Elastic constant C13, elastic constant C11 and bulk modulus of crystals that contain oxygen

I ran MACE-MPA-0 calculations in MACE for 13 crystals that contain oxygen. The table gives the resulting elastic constant C13, elastic constant C11 and bulk modulus for each of them.

\begin{tabular}{lrrrr}
\hline
crystal & structure & C13 (GPa) & C11 (GPa) & bulk modulus (GPa) \\
\hline
La5ScO9 & R3 & 49.6 & 156 & 83 \\
TiSiO4 & I-4m2 & 160.2 & 316 & 207 \\
CdCuO2 & P4/mmm & 72.1 & 261 & 144 \\
LiGaO2 & R-3m & 36.2 & 307 & 125 \\
ScAu2BiO4 & P-3m1 & 83.7 & 122 & 99 \\
BaCu2GeO4 & P-3m1 & 53.0 & 44 & 51 \\
La2AlRuO6 & R-3 & 132.5 & 254 & 175 \\
La4Zr3O12 & R-3 & 86.7 & 278 & 136 \\
HfNb2O6 & P-3m1 & 251.7 & 391 & 280 \\
Na2ZrMoO6 & R3 & 63.6 & 190 & 100 \\
Mg2Cd2SO3 & P4/mmm & 75.0 & 193 & 108 \\
LuTaPb2O6 & R3 & 79.3 & 187 & 111 \\
Rh2O3 & R-3c & 168.6 & 351 & 215 \\
\hline
\end{tabular}

Of all entries, HfNb2O6 has the highest elastic constant C11, at 391 GPa, and BaCu2GeO4 the lowest, at 44 GPa. As a rule, where the bulk modulus is higher, the elastic constant C11 is higher too. There are exceptions, such as La2AlRuO6 and LiGaO2: La2AlRuO6 has the higher bulk modulus (175 GPa against 125 GPa), yet its elastic constant C11 is lower (254 GPa against 307 GPa).